This record gives calculated mean nearest-neighbour distance, ionisation energy and minimum direct gap for 15 films with (11-20) faces. The calculations were run in GPAW with PBE.

| crystal | crystal structure | film | mean nearest-neighbour distance (Å) | ionisation energy (eV) | minimum direct gap (eV) |
|---|---|---|---|---|---|
| ZnCd2S3(11-20) | P3m1 | 6.1 Å | 2.404 | 5.95 | 1.901 |
| CsGeBr3(11-20) | R3m | 16.0 Å | 2.799 | 5.57 | 2.042 |
| AlGa2As3(11-20) | P3m1 | 4.1 Å | 2.431 | 5.38 | 1.790 |
| InAs(11-20) | wurtzite | 6.5 Å | 2.656 | 5.21 | 1.149 |
| In2AsP(11-20) | R3m | 8.6 Å | 2.580 | 5.07 | 0.995 |
| Ge2SnTeSe2(11-20) | P3m1 | 4.1 Å | 2.674 | 4.90 | 1.182 |
| NaBiTe2(11-20) | R-3m | 9.0 Å | 2.987 | 4.89 | 1.248 |
| CdSnTe3(11-20) | R3m | 8.7 Å | 2.859 | 4.79 | 0.919 |
| SnPbTeSe(11-20) | R3m | 6.7 Å | 2.810 | 4.48 | 0.771 |
| Ge4SnC(11-20) | P3m1 | 7.8 Å | 2.275 | 4.40 | 0.219 |
| CaZn2As2(11-20) | P-3m1 | 8.4 Å | 2.591 | 4.18 | 0.902 |
| BaCd2TeC(11-20) | P3m1 | 6.6 Å | 2.466 | 4.15 | 0.755 |
| HfSiC2(11-20) | P3m1 | 6.6 Å | 1.944 | 3.82 | 1.038 |
| SrCuP(11-20) | P6_3/mmc | 6.2 Å | 2.533 | 3.71 | 0.398 |
| K4ZnP2(11-20) | R-3m | 14.1 Å | 2.797 | 2.78 | 0.464 |

The highest ionisation energy in the table belonged to ZnCd2S3(11-20), at 5.95 eV, and the lowest to K4ZnP2(11-20), at 2.78 eV. Crystals with a higher ionisation energy generally had a larger minimum direct gap as well. The trend did not hold for SnPbTeSe(11-20) compared with HfSiC2(11-20). Although SnPbTeSe(11-20) had the higher ionisation energy (4.48 eV versus 3.82 eV), its minimum direct gap (0.771 eV) was smaller than that of HfSiC2(11-20) (1.038 eV). Averaged over the 3 crystals that contain phosphorus, the ionisation energy was 3.85 eV. For the rest it was 4.81 eV.